**Table of volume per atom and linear thermal expansion coefficient at 300 K for crystals of space group R3 that contain oxygen**

Values of volume per atom and linear thermal expansion coefficient at 300 K for 8 crystals of space group R3 that contain oxygen are given below. They were computed with UPET 0.3.1 using PET-OMAD-S.

<table>
<tr><th>crystal</th><th>volume per atom (Å³)</th><th>linear thermal expansion at 300 K (×10⁻⁶/K)</th></tr>
<tr><td>TiCd2SnO6</td><td>12.40</td><td>9.2</td></tr>
<tr><td>MgCdGe2O6</td><td>10.54</td><td>8.0</td></tr>
<tr><td>Mg2TiSnO6</td><td>10.78</td><td>7.8</td></tr>
<tr><td>MgZnGe2O6</td><td>9.86</td><td>7.5</td></tr>
<tr><td>Mg2TiSiO6</td><td>9.49</td><td>7.3</td></tr>
<tr><td>Mg2SiGeO6</td><td>9.31</td><td>7.1</td></tr>
<tr><td>AlGa3O6</td><td>9.42</td><td>7.0</td></tr>
<tr><td>Al3GaO6</td><td>8.85</td><td>6.3</td></tr>
</table>

In most cases, the larger the volume per atom, the larger the linear thermal expansion coefficient at 300 K. The tendency does not hold for Mg2TiSnO6 compared with MgCdGe2O6. Although Mg2TiSnO6 has the larger volume per atom (10.78 Å³, against 10.54 Å³ for MgCdGe2O6), its linear thermal expansion coefficient at 300 K of 7.8 ×10⁻⁶/K is smaller than the 8.0 ×10⁻⁶/K of MgCdGe2O6. For the 3 entries that contain titanium, the mean volume per atom is 10.89 Å³. It is 9.60 Å³ for all other entries.